## Calculated density of states near the Fermi level and defect formation energy of point defects in crystals that contain oxygen

The table lists the density of states near the Fermi level and defect formation energy of 7 point defects in crystals that contain oxygen, as calculated with LDA in GPAW 26.7.0.

```
crystal    crystal structure                                               defect  DOS within 0.4 eV of the Fermi level (states/eV per atom)  defect formation energy (eV)
TiNbO4               P-42_1m  O vacancy (next to 1 Nb and 2 Ti), cell of 23 atoms                                                      0.592                           6.5
ReWO6                 P4/mmm   O vacancy (next to 1 Re and 1 W), cell of 31 atoms                                                      0.254                           4.6
TiIrRu2O8               Cmm2            O vacancy (site 3 of 4), cell of 23 atoms                                                      0.585                           4.4
CuSnO2                    Pm           Sn vacancy (site 3 of 3), cell of 23 atoms                                                      0.424                           3.3
BaNbO3              P6_3/mmc                     H interstitial, cell of 31 atoms                                                      0.216                           1.0
MgCuO2              I4_1/amd                         Cu vacancy, cell of 31 atoms                                                      0.360                           0.9
PbGeO3      cubic perovskite                     H interstitial, cell of 41 atoms                                                      0.028                           0.3
```

At the top of the range in defect formation energy stands the O vacancy in TiNbO4 with 6.5 eV. At the bottom stands the H interstitial in PbGeO3 with 0.3 eV. Crystals with a higher density of states near the Fermi level mostly have a higher defect formation energy as well. An exception is seen for the Sn vacancy in CuSnO2 and the O vacancy in ReWO6: the Sn vacancy in CuSnO2 has the higher density of states near the Fermi level of the two (0.424 states/eV per atom against 0.254 states/eV per atom), yet its defect formation energy is lower (3.3 eV against 4.6 eV). All defects are taken as neutral. Their energies refer to atoms exchanged with the pure elements.